Below are calculated values of work function and mean nearest-neighbour distance for 14 films that contain palladium. All calculations used r2SCAN in VASP.

```json
[
  {"crystal": "In2Pd(010)", "crystal structure": "I4/mmm", "film": "7.3 Å", "work function (eV)": 4.43, "mean nearest-neighbour distance (Å)": 2.83},
  {"crystal": "Ag2PdSn(100)", "crystal structure": "Pmmn", "film": "9.4 Å", "work function (eV)": 4.63, "mean nearest-neighbour distance (Å)": 2.78},
  {"crystal": "PdPt(110)", "crystal structure": "P4/mmm", "film": "5.8 Å", "work function (eV)": 5.35, "mean nearest-neighbour distance (Å)": 2.72},
  {"crystal": "LiMgPdSn(110)", "crystal structure": "F-43m", "film": "6.8 Å", "work function (eV)": 3.91, "mean nearest-neighbour distance (Å)": 2.71},
  {"crystal": "SrPd2As2(100)", "crystal structure": "I4/mmm", "film": "6.5 Å", "work function (eV)": 3.85, "mean nearest-neighbour distance (Å)": 2.62},
  {"crystal": "PdTeSe(11-20)", "crystal structure": "P3m1", "film": "9.8 Å", "work function (eV)": 4.68, "mean nearest-neighbour distance (Å)": 2.51},
  {"crystal": "PdRuGe2(010)", "crystal structure": "Pmn2_1", "film": "17.4 Å", "work function (eV)": 4.80, "mean nearest-neighbour distance (Å)": 2.48},
  {"crystal": "PdIrGe2(010)", "crystal structure": "Pmc2_1", "film": "12.4 Å", "work function (eV)": 4.38, "mean nearest-neighbour distance (Å)": 2.46},
  {"crystal": "PdAs2(001)", "crystal structure": "Pa-3", "film": "9.0 Å", "work function (eV)": 5.09, "mean nearest-neighbour distance (Å)": 2.44},
  {"crystal": "Pd2SiGe(010)", "crystal structure": "Pmc2_1", "film": "12.3 Å", "work function (eV)": 4.34, "mean nearest-neighbour distance (Å)": 2.44},
  {"crystal": "NiPdGe2(010)", "crystal structure": "Pmc2_1", "film": "18.0 Å", "work function (eV)": 4.25, "mean nearest-neighbour distance (Å)": 2.40},
  {"crystal": "CoNiPdSi6(100)", "crystal structure": "Imm2", "film": "7.7 Å", "work function (eV)": 4.94, "mean nearest-neighbour distance (Å)": 2.33},
  {"crystal": "NiPdSiGe(100)", "crystal structure": "Pmn2_1", "film": "5.0 Å", "work function (eV)": 4.52, "mean nearest-neighbour distance (Å)": 2.32},
  {"crystal": "PdF2(001)", "crystal structure": "rutile", "film": "6.9 Å", "work function (eV)": 5.34, "mean nearest-neighbour distance (Å)": 2.00}
]
```

The mean nearest-neighbour distance is largest for In2Pd(010), at 2.83 Å, and smallest for PdF2(001), at 2.00 Å. No clear relation between the work function and the mean nearest-neighbour distance is apparent in these data.